A survey of maximum zone-centre phonon frequency without LO shift and mean nearest-neighbour distance in crystals of two elements

For 17 crystals of two elements, we collect here the maximum zone-centre phonon frequency without LO shift and mean nearest-neighbour distance as calculated with PBEsol using VASP.

| crystal | structure | max. phonon at Γ, no LO shift (cm⁻¹) | mean nearest-neighbour distance (Å) |
|---|---|---|---|
| ZnCu3 | Cu3Au type | 240 | 2.56 |
| AlCd7 | P4/mmm | 167 | 3.06 |
| BaHg3 | Cu3Au type | 91 | 3.46 |
| Sc2O3 | R-3 | 647 | 2.05 |
| Si2C | Imm2 | 747 | 1.98 |
| Ta2Ru | I4/mmm | 204 | 2.74 |
| Al7Co | C2/m | 417 | 2.63 |
| Pd8Mo | I4/mmm | 219 | 2.69 |
| Ni3Pt | Cu3Au type | 264 | 2.55 |
| Cu2Au | CdI2 type | 236 | 2.55 |
| Si5C3 | P-4m2 | 773 | 1.95 |
| ZrAl3 | Cu3Au type | 329 | 2.88 |
| Bi4S3 | R-3m | 235 | 2.87 |
| SrN2 | I4/mmm | 1567 | 1.66 |
| AlIn | Fd-3m | 146 | 3.04 |
| MoN | P6_3/mmc | 614 | 2.15 |
| NiPt2 | fluorite | 276 | 2.46 |

Looking down the table, the crystals with a higher maximum zone-centre phonon frequency without LO shift mostly show a smaller mean nearest-neighbour distance. ZrAl3 does not fit this tendency: its maximum zone-centre phonon frequency without LO shift is higher than that of Cu2Au (329 cm⁻¹ against 236 cm⁻¹), yet its mean nearest-neighbour distance is larger (2.88 Å against 2.55 Å). Al7Co and Ni3Pt also go against the tendency. With 417 cm⁻¹, Al7Co has the higher maximum zone-centre phonon frequency without LO shift of the two (Ni3Pt: 264 cm⁻¹), but its mean nearest-neighbour distance of 2.63 Å is larger than the 2.55 Å found for Ni3Pt. Among these crystals, BaHg3 has the largest mean nearest-neighbour distance at 3.46 Å, while SrN2 has the smallest at 1.66 Å.